Using PBE in FLEUR MaX-R8.1, we calculated the band gaps of 12 crystals that contain bromine, and the results are listed below. For the record, rev-vdW-DF2 was used to relax the crystal structures before these values were calculated. Unlike the other columns, the mean atomic mass comes straight from the formula rather than from the calculations.

\begin{tabular}{lrr}
\hline
crystal & mean atomic mass (u) & band gap (eV) \\
\hline
SrBr2 (rutile) & 82.5 & 4.480 \\
MgZnBr4 (P2/m) & 68.2 & 3.271 \\
ZnCdBr4 (P2/m) & 82.9 & 2.833 \\
SnPbI2Br2 (R3m) & 123.3 & 2.102 \\
SrSnI2Br2 (R3m) & 103.3 & 2.023 \\
GaInBr2Cl2 (C2/m) & 69.2 & 1.828 \\
MnBr2 (C2/m) & 71.6 & 1.669 \\
GaSBr (Pmmn) & 60.6 & 1.444 \\
FeBr2 (P-3m1) & 71.9 & 0.000 \\
FeBr2 (CdI2 type) & 71.9 & 0.000 \\
WMoP2Br2 (P-6m2) & 83.6 & 0.000 \\
AlPd3Pb2Br2 (Imm2) & 115.1 & 0.000 \\
\hline
\end{tabular}

In this table, band gap and mean atomic mass show no clear relation to each other.

Calculated with PBE, band gaps are usually somewhat smaller than in measurements.